This entry covers 10 point defects in crystals that contain tungsten. Their change in volume per atom and distance to the site's neighbours were calculated with CHGNet 0.3.0, using the chgnet package.

| crystal | crystal structure | defect | change in volume (%) | mean distance to neighbours (Å) |
|---|---|---|---|---|
| HfWO4 | Cmmm | Cr-doped, cell of 24 atoms | -2.57 | 2.056 |
| WN | WC type | 25% Sb | 7.28 | 2.384 |
| WMoO6 | P4mm | Ta-doped, −1.5% biaxial strain in the (001) plane, cell of 32 atoms | 1.39 | 1.918 |
| WSiO4 | I-4m2 | Al-doped, cell of 24 atoms | 6.85 | 1.753 |
| W | bcc | 6.25% Co | -1.25 | 2.712 |
| TaRuWMo | F-43m | Au-doped, cell of 32 atoms | 0.81 | 2.825 |
| W3MoO12 | Pmm2 | F-doped, cell of 32 atoms | 0.61 | 2.058 |
| Mn2WSn | Heusler | 25% Ti | 0.16 | 2.674 |
| TiW | Cmmm | 25% Hf | 3.84 | 2.795 |
| WSi2 | P6_222 | 5.56% Sb | 3.06 | 2.785 |

These data show no clear trend of distance to the site's neighbours with change in volume per atom. The largest distance to the site's neighbours here is 2.825 Å, for Au-doped TaRuWMo. The smallest is 1.753 Å, for Al-doped WSiO4.